Ran 11 crystals that contain selenium in UPET 0.3.1 with PET-OMAD-S. The table lists the resulting minimum optical phonon frequency, bulk modulus and density.

```
crystal            min. optical phonon at Γ (cm⁻¹)  bulk modulus (GPa)  density (g/cm³)
Al2CdSe4 (spinel)                             70.3                  68            5.066
BeCd2SeS2 (Imm2)                              47.2                  65            4.788
Zn2CdSe2S (I-4m2)                             48.5                  62            5.209
AlAgSe2 (I-42d)                               22.8                  59            5.049
ZnHg5SeS5 (P2)                                19.8                  59            7.330
Zn5Te3Se2 (R3m)                               29.9                  53            5.598
Zn4Te3Se (P3m1)                               33.8                  51            5.644
Sn3TeSe2 (P-3m1)                              28.4                  46            6.388
SnPbTeSe (R3m)                                39.3                  45            7.436
ZnHg7Te5Se3 (R3m)                             11.6                  44            7.701
Zn2Pb2TeSe3 (Pm)                              30.5                  41            6.752
```

Trend: higher density, lower bulk modulus. It holds for most rows, not all. ZnHg5SeS5 is an exception with respect to Zn4Te3Se. Its density is higher (7.330 g/cm³ against 5.644 g/cm³), but its bulk modulus is higher (59 GPa against 51 GPa). Al2CdSe4 has the highest bulk modulus in the table, 68 GPa. Zn2Pb2TeSe3 has the lowest, 41 GPa. Close in density, not in bulk modulus. ZnHg5SeS5: 7.330 g/cm³ and 59 GPa. SnPbTeSe: 7.436 g/cm³ and 45 GPa. Of these crystals, 6 contain tellurium. Their bulk moduli average 47 GPa, against 63 GPa for the others. Whether each of these crystals can be made is open. These calculations don't answer it, and some crystals exist only on paper.